Volume per atom and density across crystals that contain nitrogen

This table brings together 6 crystals that contain nitrogen and reports their volume per atom and density, which we compute with PET-MAD-S 1.6 in UPET.

| crystal | structure | volume per atom (Å³) | density (g/cm³) |
|---|---|---|---|
| Ta2NbCN2 | Pm | 11.72 | 11.68 |
| W3MoN4 | Pmm2 | 10.11 | 14.44 |
| HfNbN2 | Ama2 | 11.08 | 11.22 |
| ZrTiMo2N4 | Pmm2 | 10.27 | 7.82 |
| Al7GaN8 | Pmm2 | 10.56 | 3.64 |
| ZrNb4N5 | Immm | 11.11 | 7.96 |

The density varies from crystal to crystal without any evident link to the volume per atom. The density follows from two quantities, the mean atomic mass and the volume per atom. Dividing the first, in u, by the second, in Å³, and multiplying by 1.6605 yields g/cm³. The density ranges from 3.64 g/cm³ for Al7GaN8 to 14.44 g/cm³ for W3MoN4.